## Results for films that contain hafnium: band gap, ionisation energy and electron affinity

The following table holds calculated band gap, ionisation energy and electron affinity for 8 films that contain hafnium. The calculations used PBEsol and were run in SIESTA. The geometries come from an earlier relaxation with r2SCAN.

```
crystal	crystal structure	film	band gap (eV)	ionisation energy (eV)	electron affinity (eV)
Y2HfO5(001)	Cmcm	10.8 Å	3.492	4.37	0.9
Na2HfZnO4(010)	C2/m	7.8 Å	1.720	3.94	2.2
HfO2(010)	Pca2_1	15.0 Å	3.662	6.99	3.3
HfNbNO3(100)	P2_1	9.9 Å	2.493	6.84	4.3
HfTiO4(001)	C2/m	19.4 Å	3.134	6.67	3.5
ZrHfO4(010)	Pc	15.1 Å	3.478	6.88	3.4
ZrHfSe4(010)	P2_1/m	4.0 Å	1.511	5.88	4.4
BaHfAs2(11-20)	R-3m	8.0 Å	0.313	3.12	2.8
```

- The band gap and the ionisation energy mostly rise together: crystals with a larger band gap usually show a higher ionisation energy.
- Y2HfO5(001) and HfNbNO3(100) go against this tendency: Y2HfO5(001) has the larger band gap of the two (3.492 eV against 2.493 eV), yet its ionisation energy, 4.37 eV, is lower than that of HfNbNO3(100), 6.84 eV.
- Y2HfO5(001) and ZrHfO4(010) have nearly the same band gap, 3.492 eV and 3.478 eV, but clearly different ionisation energy: 4.37 eV against 6.88 eV.
- Of the crystals in the table, HfO2(010) has the highest ionisation energy, 6.99 eV, and BaHfAs2(11-20) the lowest ionisation energy, 3.12 eV.